This table covers 10 point defects in crystals that contain palladium. For each, the maximum shift of a host atom and density of states near the Fermi level were computed with PBEsol. The unnamed code was used.

| crystal | crystal structure | defect | max. shift of a host atom (Å) | DOS within 0.4 eV of the Fermi level (states/eV per atom) |
|---|---|---|---|---|
| PdTe | P4_2/m | Pd interstitial, cell of 33 atoms | 1.35 | 0.391 |
| NiPdSi2 | Pmn2_1 | Ni vacancy, cell of 31 atoms | 0.13 | 0.287 |
| Mg2Pd3Si | R-3m | Pd-on-Si antisite, cell of 24 atoms | 0.19 | 0.356 |
| Mg4Pd3 | R-3 | H interstitial, cell of 29 atoms | 0.12 | 0.360 |
| Cu2AuPd6Sn3 | Pmmm | Cu-on-Sn antisite (next to 2 Au, 2 Cu and 8 Pd), cell of 24 atoms | 0.15 | 0.339 |
| Pd5GeSn | P4/mmm | Sn vacancy, cell of 27 atoms | 0.06 | 0.450 |
| Ni3PdSi2Ge2 | Pm | Si vacancy (6-fold site), cell of 31 atoms | 0.15 | 0.317 |
| PdGe | Pnma | Pd vacancy, cell of 31 atoms | 0.17 | 0.292 |
| Pd4Mo | R-3m | Pd vacancy (next to 12 Pd), cell of 34 atoms | 0.04 | 1.143 |
| Ti2PdIrSi4 | Pm | Ir vacancy, cell of 31 atoms | 0.91 | 0.505 |

Between maximum shift of a host atom and density of states near the Fermi level, no clear connection appears in this table.